We calculated mean nearest-neighbour distance and density for 6 crystals of space group P-4m2 that contain sulfur. All values come from rSCAN calculations carried out in GPAW.

```
crystal,mean nearest-neighbour distance (Å),density (g/cm³)
Be2SeS,2.1534,3.40
Be2TeS,2.2349,4.03
CdHgS2,2.5486,6.08
TlCuS2,2.3751,6.21
Hg2SeS,2.6074,7.61
Zn2SeS,2.3680,4.79
```

As a rule, though not without exceptions, the mean nearest-neighbour distance is larger for crystals whose density is higher. The tendency does not hold for TlCuS2 and CdHgS2. Although the density of TlCuS2 is higher (6.21 g/cm³ compared with 6.08 g/cm³), its mean nearest-neighbour distance of 2.3751 Å is smaller than the 2.5486 Å of CdHgS2. The largest mean nearest-neighbour distance in the table belongs to Hg2SeS (2.6074 Å), the smallest to Be2SeS (2.1534 Å).